Here I collect 12 antimony-doped crystals that contain tin together with their distance to the site's neighbours, substitution energy and change in volume per atom. All values come from my own MACE-MPA-0 calculations in MACE 0.3.16.

<table>
<tr><th>crystal</th><th>crystal structure</th><th>defect</th><th>mean distance to neighbours (Å)</th><th>substitution energy (eV)</th><th>change in volume (%)</th></tr>
<tr><td>HfSnO4</td><td>Cmmm</td><td>Sb-doped, cell of 24 atoms</td><td>2.05</td><td>6.52</td><td>0.15</td></tr>
<tr><td>Si2GeSn3N8</td><td>Pm</td><td>Sb-doped, cell of 28 atoms</td><td>1.99</td><td>4.19</td><td>3.20</td></tr>
<tr><td>Si4SnC5</td><td>P3m1</td><td>Sb-doped, cell of 40 atoms</td><td>2.11</td><td>3.13</td><td>2.46</td></tr>
<tr><td>SnSiO4</td><td>Cmmm</td><td>Sb-doped, cell of 24 atoms</td><td>2.03</td><td>1.40</td><td>0.81</td></tr>
<tr><td>SnO2</td><td>Pbcn</td><td>Sb-doped, cell of 24 atoms</td><td>2.04</td><td>0.95</td><td>1.07</td></tr>
<tr><td>Si2GeSnC2</td><td>P3m1</td><td>Sb-doped, cell of 54 atoms</td><td>2.57</td><td>0.59</td><td>1.06</td></tr>
<tr><td>Si11Sn</td><td>P3m1</td><td>Sb-doped, cell of 48 atoms</td><td>2.59</td><td>0.49</td><td>1.08</td></tr>
<tr><td>Si2Ge3Sn</td><td>Cm</td><td>Sb-doped, cell of 36 atoms</td><td>2.63</td><td>0.40</td><td>1.30</td></tr>
<tr><td>Si3Sn</td><td>R3m</td><td>Sb-doped, cell of 28 atoms</td><td>2.73</td><td>0.21</td><td>1.95</td></tr>
<tr><td>Si7Sn</td><td>P-43m</td><td>Sb-doped, cell of 32 atoms</td><td>2.58</td><td>0.15</td><td>−0.27</td></tr>
<tr><td>Si4Ge3Sn</td><td>Cm</td><td>Sb-doped, cell of 32 atoms</td><td>2.63</td><td>0.14</td><td>−0.18</td></tr>
<tr><td>SiSn</td><td>R3m</td><td>Sb-doped, cell of 32 atoms</td><td>2.82</td><td>0.03</td><td>0.10</td></tr>
</table>

At one end of the range in substitution energy stands Sb-doped HfSnO4 with 6.52 eV, at the other Sb-doped SiSn with 0.03 eV. As a rough rule, the larger the distance to the site's neighbours, the lower the substitution energy, with some exceptions. I would point to Sb-doped HfSnO4 and Sb-doped SnSiO4 as a case that goes against this. Although Sb-doped HfSnO4 has the larger distance to the site's neighbours (2.05 Å, compared with 2.03 Å), its substitution energy (6.52 eV) is higher than that of Sb-doped SnSiO4 (1.40 eV). The distance to the site's neighbours hardly separates Sb-doped HfSnO4 from Sb-doped SnSiO4, at 2.05 Å and 2.03 Å, while the substitution energy does, at 6.52 eV and 1.40 eV. All defects here carry no charge. Their energies assume that atoms are exchanged with the pure elements.